Calculated density of states near the Fermi level and formation energy for crystals that contain vanadium

Using PBEsol in Quantum ESPRESSO, we computed the density of states near the Fermi level and formation energy of 10 crystals that contain vanadium. The table summarizes these results.

| crystal | structure | DOS within 0.2 eV of the Fermi level (states/eV per atom) | formation energy (eV/atom) |
|---|---|---|---|
| VNiSi | half-Heusler | 1.3 | -0.3527 |
| VMoTe4 | P2/m | 0.6 | -0.1807 |
| Ti4VN5 | Immm | 0.5 | -1.8075 |
| NbV3N4 | Pm-3m | 0.8 | -1.1628 |
| V6SiGe | P-6m2 | 1.2 | -0.2805 |
| HfNb2VN4 | P-6m2 | 0.3 | -1.4151 |
| V2FeSi | Heusler | 1.2 | -0.2827 |
| Ti2VCN2 | Immm | 0.4 | -1.4229 |
| Sr2TiVO6 | P4/mmm | 0.3 | -3.0723 |
| VN | zinc blende | 1.0 | -0.9979 |

For the 3 crystals that contain silicon, the density of states near the Fermi level averages 1.2 states/eV per atom. For the others, it averages 0.6 states/eV per atom. In most cases, the crystals with a higher formation energy also have a higher density of states near the Fermi level. The trend does not hold for VMoTe4 and VNiSi. VMoTe4 has a formation energy of -0.1807 eV/atom, which is higher than the -0.3527 eV/atom of VNiSi. Its density of states near the Fermi level of 0.6 states/eV per atom is still lower than the 1.3 states/eV per atom of VNiSi. HfNb2VN4 and Ti4VN5 form one more exception. The higher formation energy belongs to HfNb2VN4 (-1.4151 eV/atom, compared with -1.8075 eV/atom for Ti4VN5). The density of states near the Fermi level of HfNb2VN4, at 0.3 states/eV per atom, is lower than the 0.5 states/eV per atom found for Ti4VN5.